The table lists defect formation energy, outward shift of the neighbours and maximum shift of a host atom for 7 point defects in crystals that contain silver, calculated with PBEsol in VASP 6.6.1.

| crystal | crystal structure | defect | defect formation energy (eV) | mean outward shift of neighbours (Å) | max. shift of a host atom (Å) |
|---|---|---|---|---|---|
| SrAg2Si2 | I4/mmm | Sr vacancy, cell of 24 atoms | 3.93 | -0.02 | 0.03 |
| AgPd2Sn2 | P3m1 | Pd-on-Ag antisite, cell of 30 atoms | -0.38 | -0.04 | 0.12 |
| AgInTe2 | R-3m | Te-on-In antisite, cell of 28 atoms | 0.57 | 0.04 | 0.04 |
| AlAg | P3m1 | Ag vacancy (site 1 of 4), cell of 31 atoms | 0.98 | -0.03 | 0.08 |
| Cu2AgPd | P4/mmm | Cu vacancy, cell of 31 atoms | 1.09 | -0.02 | 0.09 |
| GaInAg2Se4 | C2 | Ga vacancy, +2.4% biaxial strain in the (110) plane, cell of 31 atoms | 3.44 | -0.09 | 0.21 |
| Ag2O3 | Fdd2 | Ag vacancy, cell of 29 atoms | 3.73 | -0.07 | 0.40 |

The Sr vacancy in SrAg2Si2 has the highest defect formation energy in the table, 3.93 eV. The lowest defect formation energy, -0.38 eV, belongs to the Pd-on-Ag antisite in AgPd2Sn2. The outward shift of the neighbours and the defect formation energy show no clear relation in this table.

Defect energies are for neutral defects, with atoms exchanged with the pure elements.